The table below lists maximum zone-centre phonon frequency without LO shift and lattice parameter b for 8 crystals of space group P2/m that contain sulfur, calculated with MACE-MPA-0 in MACE.

| crystal | max. phonon at Γ, no LO shift (cm⁻¹) | b (Å) |
|---|---|---|
| Sn4Te2SeS | 141.9 | 4.39 |
| Pb4Te2SeS | 150.2 | 4.49 |
| TaNbS5 | 395.5 | 3.97 |
| NiCuSe2S2 | 366.2 | 3.69 |
| Cd2Sn4Se3S3 | 193.3 | 4.14 |
| ScCdS2Cl | 368.8 | 3.68 |
| Ge4Te2SeS | 176.2 | 4.11 |
| NaV2S4 | 331.3 | 3.33 |

Broadly, a higher maximum zone-centre phonon frequency without LO shift comes with a smaller lattice parameter b in this table, although the pattern is not strict. For TaNbS5 and NaV2S4 the order is different: TaNbS5 has the higher maximum zone-centre phonon frequency without LO shift (395.5 cm⁻¹ versus 331.3 cm⁻¹), while its lattice parameter b (3.97 Å) is larger than that of NaV2S4 (3.33 Å). Taking the 3 crystals that contain tellurium separately, their mean maximum zone-centre phonon frequency without LO shift comes to 156.1 cm⁻¹, while the others average 331.0 cm⁻¹. Down the group the maximum zone-centre phonon frequency without LO shift neither rises nor falls all the way: Ge4Te2SeS 176.2 cm⁻¹, Sn4Te2SeS 141.9 cm⁻¹, Pb4Te2SeS 150.2 cm⁻¹. TaNbS5 has the highest maximum zone-centre phonon frequency without LO shift here, at 395.5 cm⁻¹, and Sn4Te2SeS the lowest, at 141.9 cm⁻¹.

It should be kept in mind that calculations like these do not show which of the crystals can be made. Some have so far been described only on paper.